### Band gaps of crystals of space group I-42d

The following table gives the band gaps of 7 crystals of space group I-42d. The values are results of LDA calculations carried out in GPAW. Structural relaxation preceded these calculations and was done with r2SCAN. Mean atomic masses were obtained from the formulae rather than computed.

| crystal | band gap (eV) | mean atomic mass (u) |
|---|---|---|
| CdSnSb2 | 0.000 | 118.7 |
| GaCuSe2 | 0.000 | 72.8 |
| InAgS2 | 0.180 | 71.7 |
| GeSe2 | 1.551 | 76.9 |
| SnS2 | 1.711 | 60.9 |
| AlCuS2 | 1.716 | 38.7 |
| LiAlSe2 | 2.874 | 48.0 |

The mean atomic mass and the band gap broadly run against each other: crystals whose mean atomic mass is higher mostly have a smaller band gap. An exception is GeSe2: its mean atomic mass is higher than that of GaCuSe2 (76.9 u against 72.8 u), yet its band gap is larger (1.551 eV against 0.000 eV). Band gaps obtained with LDA tend to be smaller than the measured gaps.